Using LDA in CP2K, we computed the maximum gap near the Fermi level and maximum shift of a host atom of 13 point defects in crystals that contain cadmium. The table summarizes what came out.

```
crystal       crystal structure                                                                             defect  max. gap near the Fermi level (eV)  max. shift of a host atom (Å)
Cd6Se5S                      Cm                                         Se vacancy (site 5 of 5), cell of 23 atoms                                 1.0                            0.8
Cd3Hg3Te4Se2                 Cm                                         Se vacancy (site 1 of 2), cell of 23 atoms                                 0.4                            1.4
Mg5ZnCdSe7                 Imm2                                         Se vacancy (site 2 of 7), cell of 27 atoms                                 0.6                            1.1
ZnCdTe2                    P3m1                                                       Zn vacancy, cell of 35 atoms                                 0.9                            0.3
Cs2CdPbF6                 Fm-3m                                                       Cs vacancy, cell of 39 atoms                                 3.4                            0.2
CdTe                zinc blende                                                Te-on-Cd antisite, cell of 32 atoms                                 0.6                            0.3
Cd4Te3Se                    R3m  Cd vacancy (site 2 of 2), −3% biaxial strain in the (111) plane, cell of 31 atoms                                 0.5                            0.5
KCdSb                    P4/nmm                                                  Sb interstitial, cell of 49 atoms                                 0.2                            1.3
CdS                    wurtzite                                                        S vacancy, cell of 35 atoms                                 1.5                            0.6
Cd2TeSe                    C222                                         Se vacancy (site 2 of 2), cell of 23 atoms                                 0.9                            0.8
CdPbSeS                     R3m                                                 S-on-Se antisite, cell of 28 atoms                                 0.5                            0.1
Cd4Te2SeS                  Pmm2                                                Se-on-Te antisite, cell of 32 atoms                                 0.3                            0.1
CdSbSe3                       –                                                Se vacancy, sheet, cell of 29 atoms                                 0.7                            0.8
```

There is no clear connection here between maximum gap near the Fermi level and maximum shift of a host atom. The maximum gap near the Fermi level spans a range from 0.2 eV for the Sb interstitial in KCdSb up to 3.4 eV for the Cs vacancy in Cs2CdPbF6.